We used CP2K with rev-vdW-DF2 to calculate the maximum zone-centre phonon frequency without LO shift, mean nearest-neighbour distance and minimum optical phonon frequency of 16 elemental crystals. The table shows what came out.

```
crystal  structure  max. phonon at Γ, no LO shift (cm⁻¹)  mean nearest-neighbour distance (Å)  min. optical phonon at Γ (cm⁻¹)
C             Fmmm                               1561.63                               1.4242                              842
Ru             hcp                                261.12                               2.6503                              194
Os             hcp                                221.79                               2.6788                              165
Si        I4_1/amd                                315.98                               2.4987                              143
Ti          P6/mmm                                213.77                               2.6878                              125
Al             hcp                                278.33                               2.8375                              124
Ti             hcp                                183.12                               2.8585                              110
Re             hcp                                112.85                               2.7422                               86
Hf             hcp                                 79.25                               3.1389                               66
Zr          P6/mmm                                143.79                               2.9861                               59
Ag        P6_3/mmc                                170.96                               2.9155                               51
In             hcp                                119.72                               3.3565                               48
Ge        P6_3/mmc                                270.01                               2.5014                               47
Au        P6_3/mmc                                147.37                               2.9027                               33
Ta          P6/mmm                                149.68                               2.7166                             -112
Nb          P6/mmm                                190.66                               2.6770                             -172
```

- In general, the mean nearest-neighbour distance goes down as the maximum zone-centre phonon frequency without LO shift goes up, although not in every case.
- Al and Nb depart from this pattern. The maximum zone-centre phonon frequency without LO shift is higher for Al (278.33 cm⁻¹) than for Nb (190.66 cm⁻¹), yet the mean nearest-neighbour distance of Al, at 2.8375 Å, is larger than the 2.6770 Å found for Nb.
- Of all the crystals in the table, In has the largest mean nearest-neighbour distance (3.3565 Å) and C the smallest (1.4242 Å).

Negative entries in this phonon table are imaginary frequencies written with a minus sign. They show that the structure isn't stable as it is.